### Films that contain iron: net spin moment per atom and density of states near the Fermi level

I calculated the net spin moment per atom and density of states near the Fermi level of 10 films that contain iron with WC, using GPAW, and put the results in the table below. The crystal structures come from a prior PBEsol relaxation.

| crystal | crystal structure | film | net moment per atom (μB) | DOS within 0.2 eV of the Fermi level (states/eV per atom) |
|---|---|---|---|---|
| Fe2Si(001) | I4/mmm | 13.2 Å | 0.93 | 0.939 |
| Fe2O3(0001) | R-3c | 6.6 Å | 0.93 | 0.809 |
| FeB(001) | Pnma | 4.0 Å | 0.96 | 0.412 |
| FeCoB(010) | Ima2 | 7.5 Å | 1.00 | 0.852 |
| Fe2As(100) | P4/nmm | 8.9 Å | 1.25 | 0.944 |
| FeCo2Pt(110) | – | 8 Å, Pt at the surface | 1.62 | 1.096 |
| FeCo2Ru(110) | – | 8 Å, Ru at the surface | 1.88 | 1.042 |
| Fe3Pt(111) | Cu3Au type | 8.5 Å | 2.10 | 1.287 |
| FeCo(110) | – | 10 Å, Co at the surface | 2.22 | 0.687 |
| MnFeCo2(110) | – | 8 Å, Mn at the surface | 2.28 | 0.808 |

As far as I can tell, the density of states near the Fermi level doesn't follow the net spin moment per atom here, in either direction. The mean net spin moment per atom is 1.80 μB among the 5 crystals that contain cobalt, against 1.23 μB among those that don't.